We calculate the change in volume per atom and substitution energy of 10 point defects in crystals that contain germanium with PET-OMat-S in UPET 0.3.1, and the following table reports the results.

```
crystal,crystal structure,defect,change in volume (%),substitution energy (eV)
LiGeB4,Pmmm,"Pb-doped, cell of 24 atoms",10.5,2.7
Pd6Si2Ge,P3,"Bi-doped, cell of 27 atoms",3.7,1.7
Ge3N4,P6_3/m,"Sb-doped, cell of 28 atoms",2.7,2.8
Si7Ge,R-3m,"Mg-doped, cell of 32 atoms",1.7,0.1
Si2GeSn,Pmm2,"V-doped, −2.4% biaxial strain in the (001) plane, cell of 32 atoms",0.8,2.0
Si3Ge3Sn2,Cm,"Al-doped, cell of 32 atoms",0.6,-0.2
GeSnSb2Te5,Cm,"Cl-doped, cell of 36 atoms",0.4,-1.2
GeSnO4,Cmmm,"Al-doped, cell of 24 atoms",-0.2,-1.8
Ge,diamond,"P-doped, cell of 54 atoms",-0.2,0.2
SiGe,Imm2,"P-doped, +1.2% biaxial strain in the (110) plane, cell of 32 atoms",-0.4,0.1
```

Pb-doped LiGeB4 shows the largest change in volume per atom in the table (10.5 %), while P-doped SiGe shows the smallest (-0.4 %). The table shows a general tendency for the substitution energy to rise as the change in volume per atom rises. One exception concerns Al-doped Si3Ge3Sn2 and P-doped Ge: Al-doped Si3Ge3Sn2 has the larger change in volume per atom, 0.6 % compared with -0.2 %, but its substitution energy, -0.2 eV, is lower than the 0.2 eV of P-doped Ge. Cl-doped GeSnSb2Te5 and P-doped SiGe form a further exception. Cl-doped GeSnSb2Te5 has the larger change in volume per atom (0.4 % against -0.4 %), but its substitution energy of -1.2 eV is lower than the 0.1 eV of P-doped SiGe.

All defects here carry no charge. Their energies assume that atoms are exchanged with the pure elements.